**The band gap, mean nearest-neighbour distance and electron affinity of films with (001) faces**

This table contains the band gap, mean nearest-neighbour distance and electron affinity of 6 films with (001) faces. All values were obtained from calculations with PBE+D3(BJ) in CP2K.

```
crystal      crystal structure    film  band gap (eV)  mean nearest-neighbour distance (Å)  electron affinity (eV)
SrS(001)             rock salt  17.9 Å            2.8                                2.992                    1.72
CsGaS2(001)               C2/c   8.3 Å            2.6                                2.554                    2.68
MgO(001)             rock salt   8.5 Å            3.6                                2.125                    1.61
SrCuO2(001)               Cmcm   7.8 Å            0.6                                2.044                    3.32
TeO2(001)             P4_32_12   5.6 Å            0.8                                1.957                    5.24
AlInO3(001)               C2/m  11.7 Å            0.9                                1.842                    5.64
```

Of the crystals in the table, AlInO3(001) has the largest electron affinity (5.64 eV) and MgO(001) the smallest (1.61 eV). Crystals with a larger mean nearest-neighbour distance tend to have a smaller electron affinity, although the relation is not strict. Compared with MgO(001), SrS(001) has the larger mean nearest-neighbour distance (2.992 Å against 2.125 Å) and nevertheless the larger electron affinity (1.72 eV against 1.61 eV), contrary to the tendency.